Table of crystals that contain zinc with density, formation energy, mean nearest-neighbour distance and maximum zone-centre phonon frequency without LO shift

Here we collect density, formation energy, mean nearest-neighbour distance and maximum zone-centre phonon frequency without LO shift of 12 crystals that contain zinc, each value calculated with MACE-MPA-0 using MACE 0.3.16.

| crystal | structure | density (g/cm³) | formation energy (eV/atom) | mean nearest-neighbour distance (Å) | max. phonon at Γ, no LO shift (cm⁻¹) |
|---|---|---|---|---|---|
| Hf4ZnAl6Ag | C2/m | 8.330 | -0.40 | 2.7594 | 416.3 |
| Ti2ZnPt | P4mm | 9.547 | -0.52 | 2.6921 | 270.8 |
| ZnPb3Se2S2 | P3m1 | 5.773 | -0.44 | 2.6815 | 241.6 |
| Zn3Cd2Se4S | R3m | 5.012 | -0.68 | 2.4884 | 293.4 |
| ZnAlPSe | R3m | 3.811 | -0.65 | 2.3895 | 411.0 |
| ZnHgSeO | P3m1 | 7.793 | -0.48 | 2.2478 | 338.4 |
| Mg4Zn3O7 | C2/m | 4.864 | -2.24 | 2.1338 | 544.4 |
| ZnSnN2 | P3m1 | 6.270 | 0.09 | 2.0714 | 600.7 |
| Ca2Zn3O5 | R3m | 4.043 | -2.03 | 2.0497 | 544.4 |
| MgZn2Cd3O6 | P31m | 5.590 | -1.52 | 2.0475 | 523.1 |
| Zn4Cd3CuO8 | Cm | 5.918 | -1.25 | 2.0343 | 507.2 |
| Zn2SiGeN4 | Pc | 5.312 | -0.54 | 1.8656 | 839.4 |

Ti2ZnPt has the highest density in the table, at 9.547 g/cm³, and ZnAlPSe the lowest, at 3.811 g/cm³. We see a general tendency for a higher formation energy to go with a higher density. Not every pair follows the pattern. For ZnAlPSe and MgZn2Cd3O6, the formation energies are -0.65 eV/atom and -1.52 eV/atom, so ZnAlPSe has the higher formation energy, yet the densities are 3.811 g/cm³ and 5.590 g/cm³, and the density of ZnAlPSe is the lower one.